The band gap and effective hole mass in this table belong to 6 crystals of space group C2 that contain selenium and result from calculations with PBE in GPAW. Note the difference in origin: the calculations give the other values, while the formula gives the mean atomic mass.

```
crystal        band gap (eV)  mean atomic mass (u)  hole mass (mₑ)
TeSe5                    0.7                    87             0.3
HfAg4SnPb2Se8            0.7                   111             0.7
Al2Cu2TeSe3              0.8                    68             0.3
GaHgTeSe                 1.0                   119             0.6
ZnHg2Se3                 1.0                   117             1.1
Si2SeS3                  2.8                    39             1.3
```

As the band gap rises, the effective hole mass tends to rise too. The tendency breaks for Al2Cu2TeSe3 and HfAg4SnPb2Se8. With 0.8 eV against 0.7 eV, the band gap of Al2Cu2TeSe3 is larger, yet its effective hole mass (0.3 mₑ) is smaller than that of HfAg4SnPb2Se8 (0.7 mₑ).

As a rule, PBE gives band gaps below the measured ones.